For 8 crystals of three elements I calculated densities of states near the Fermi level with LDA (VWN). The runs were done in FLEUR, and the results are in the table. The input structures are PBE+D3(BJ)-relaxed. Mean atomic mass is fixed by composition and is listed for reference, not as a result.

| crystal | mean atomic mass (u) | DOS within 0.2 eV of the Fermi level (states/eV per atom) |
|---|---|---|
| Re2TeSe3 (P3m1) | 122.82 | 0.847 |
| Ta2Se3S (P3m1) | 105.15 | 0.781 |
| PbSO (P4/nmm) | 85.09 | 0.769 |
| NbMoSe4 (P-6m2) | 84.12 | 0.473 |
| Ga2Te2Se (R-3m) | 94.72 | 0.410 |
| GaCuS2 (P4/mmm) | 49.35 | 0.375 |
| ZrTeSe (P-3m1) | 99.27 | 0.270 |
| Ti2SeS3 (P3m1) | 45.15 | 0.264 |

As a rule, density of states near the Fermi level and mean atomic mass go up together here: a higher density of states near the Fermi level mostly comes with a higher mean atomic mass. NbMoSe4 and ZrTeSe do not fit the tendency. The density of states near the Fermi level of NbMoSe4 is higher (0.473 states/eV per atom against 0.270 states/eV per atom), while its mean atomic mass is lower (84.12 u against 99.27 u). The density of states near the Fermi level of Re2TeSe3 is the highest in the set (0.847 states/eV per atom), and that of Ti2SeS3 is the lowest (0.264 states/eV per atom).